**Calculated maximum zone-centre phonon frequency without LO shift, density and mean nearest-neighbour distance of crystals of two elements**

We consider 13 crystals of two elements. Their maximum zone-centre phonon frequency without LO shift, density and mean nearest-neighbour distance, given in the table, are results of CHGNet 0.3.0 calculations carried out in the chgnet package. The mean atomic mass is given for reference. It is determined by the formula rather than by the calculations.

| crystal | structure | max. phonon at Γ, no LO shift (cm⁻¹) | density (g/cm³) | mean atomic mass (u) | mean nearest-neighbour distance (Å) |
|---|---|---|---|---|---|
| PrHg2 | P6/mmm | 95.14 | 11.33 | 180.7 | 3.0764 |
| PtGe | zinc blende | 160.08 | 9.88 | 133.9 | 2.4444 |
| TaSi2 | Fddd | 295.45 | 8.94 | 79.0 | 2.5492 |
| MnFe | P4/mmm | 160.74 | 8.72 | 55.4 | 2.4587 |
| MnSn2 | I4/mcm | 161.22 | 8.16 | 97.5 | 2.7869 |
| TiZn | CsCl type | 170.29 | 6.02 | 56.6 | 2.7272 |
| Mn3O4 | F-43m | 458.67 | 4.60 | 32.7 | 2.0716 |
| Nb2O5 | Pmmn | 864.83 | 4.31 | 38.0 | 1.8864 |
| Al3Co | Cu3Au type | 350.46 | 4.23 | 35.0 | 2.6867 |
| Ga2S3 | R-3c | 297.01 | 4.08 | 47.1 | 2.3129 |
| ZnS | zinc blende | 227.78 | 4.00 | 48.7 | 2.3590 |
| Mg3Cd | Cu3Au type | 177.28 | 3.49 | 46.3 | 3.1470 |
| MgC2 | I4/mmm | 1799.93 | 2.17 | 16.1 | 1.5701 |

On the whole, crystals with a larger mean nearest-neighbour distance have a lower maximum zone-centre phonon frequency without LO shift. One exception is Mg3Cd. Its mean nearest-neighbour distance of 3.1470 Å exceeds the 2.4444 Å of PtGe, while its maximum zone-centre phonon frequency without LO shift, at 177.28 cm⁻¹, is higher than that of PtGe, at 160.08 cm⁻¹. The largest mean nearest-neighbour distance in the table belongs to Mg3Cd (3.1470 Å), the smallest to MgC2 (1.5701 Å).